For 14 point defects in crystals that contain iron, the density of states near the Fermi level and maximum atomic spin moment below were calculated with AM05 in VASP 6.6.1. The structures were relaxed beforehand with PBEsol.

```
crystal      crystal structure                                           defect  DOS within 0.4 eV of the Fermi level (states/eV per atom)  max. spin moment of an atom (μB)
Fe5Co3                   Im-3m                       Ni-doped, cell of 32 atoms                                                      0.750                             2.640
Al3Fe5                   Im-3m                       Si-doped, cell of 32 atoms                                                      1.016                             2.168
FeRu2Sn                Heusler              Fe-on-Sn antisite, cell of 32 atoms                                                      0.868                             3.047
Fe8Co3Ni                 Pm-3m                       In-doped, cell of 24 atoms                                                      0.888                             2.687
Fe3Ag               Cu3Au type              Fe-on-Ag antisite, cell of 32 atoms                                                      1.018                             2.564
FeNi6Pt                  Fm-3m                       Cu-doped, cell of 32 atoms                                                      1.187                             2.948
Fe3Ge                 P6_3/mmc                       Ni-doped, cell of 24 atoms                                                      0.894                             2.117
Fe4Ni7Pt5                 Cmm2                                           20% Ir                                                      1.029                             3.011
Fe2Co3Ni2Pt               Pmmm                                           25% Mn                                                      1.008                             3.093
Fe3Ni                    Fm-3m                       Ag-doped, cell of 32 atoms                                                      1.080                             2.660
FeNi3               Cu3Au type                       Cd-doped, cell of 32 atoms                                                      0.946                             2.832
RbFe2Bi2                I4/mmm                                           25% Sb                                                      0.546                             2.253
TiVFe2                  P4/mmm  12.5% Sc, +1% biaxial strain in the (001) plane                                                      0.919                             0.471
Fe                         bcc                       Sb-doped, cell of 32 atoms                                                      0.927                             2.227
```

The maximum atomic spin moment is largest for Fe2Co3Ni2Pt with 25% Mn (3.093 μB) and smallest for TiVFe2 with 12.5% Sc (0.471 μB). The density of states near the Fermi level does not follow the maximum atomic spin moment in any clear way here.